Listed below are the band gap, formation energy and density of 8 crystals of space group Immm that contain silicon. All values were obtained from PBEsol calculations in VASP 6.6.1. As is usual for PBEsol, the calculated band gaps are expected to be smaller than measured gaps.

| crystal | band gap (eV) | formation energy (eV/atom) | density (g/cm³) |
|---|---|---|---|
| TiW3Si8 | 0.00 | −0.4795 | 8.5 |
| VW2Si6 | 0.00 | −0.4827 | 8.3 |
| Zr2AlSi2 | 0.00 | −0.8207 | 5.2 |
| WSi3O8 | 0.00 | −2.4121 | 6.2 |
| ZrSi3O8 | 3.10 | −2.8142 | 4.6 |
| Ti3SiO8 | 1.52 | −3.0233 | 4.3 |
| Zr3SiO8 | 2.48 | −3.2193 | 5.2 |
| Hf3SiO8 | 2.68 | −3.3294 | 8.6 |

With some exceptions, the crystals with a higher formation energy are those with a smaller band gap. One deviation concerns ZrSi3O8 and Zr3SiO8: with −2.8142 eV/atom against −3.2193 eV/atom, ZrSi3O8 has the higher formation energy, yet its band gap, 3.10 eV, is larger than the 2.48 eV of Zr3SiO8.